The table below collects the band gap and electron affinity of 10 films that contain sulfur, all of which were calculated at the PBE level with VASP.

| crystal | crystal structure | film | band gap (eV) | electron affinity (eV) |
|---|---|---|---|---|
| CsRbGa2S4(100) | C2 | 10.6 Å | 2.5 | 2.602 |
| Mg2TeS(010) | Cm | 10.8 Å | 2.3 | 3.302 |
| Zn5TeSe2S2(11-20) | R3m | 6.1 Å | 2.1 | 3.649 |
| ZrSO(100) | P4/nmm | 3.6 Å | 2.1 | 4.360 |
| Cd2Hg2SeS3(11-20) | P3m1 | 4.3 Å | 1.8 | 4.024 |
| BiSb3Te4S2(010) | Cm | 4.2 Å | 1.5 | 3.609 |
| CuAgAs2S2(100) | Pmn2_1 | 5.8 Å | 1.1 | 3.909 |
| InCuSeS(010) | Cc | 12.2 Å | 0.5 | 4.529 |
| ZrSeS(110) | Imma | 8.0 Å | 0.5 | 5.140 |
| PtS(101) | P4_2/mmc | 15.3 Å | 0.4 | 5.059 |

At one end of the range of electron affinities stands ZrSeS(110) with 5.140 eV, at the other CsRbGa2S4(100) with 2.602 eV. On the whole, the electron affinity and the band gap move in opposite directions: where the electron affinity is larger, the band gap is usually smaller. One pair that goes against it is ZrSO(100) and BiSb3Te4S2(010). Although ZrSO(100) has the larger electron affinity, 4.360 eV compared with 3.609 eV, its band gap of 2.1 eV is larger than the 1.5 eV of BiSb3Te4S2(010). For the 3 crystals that contain tellurium, the mean electron affinity comes to 3.520 eV, and for the remaining crystals to 4.232 eV.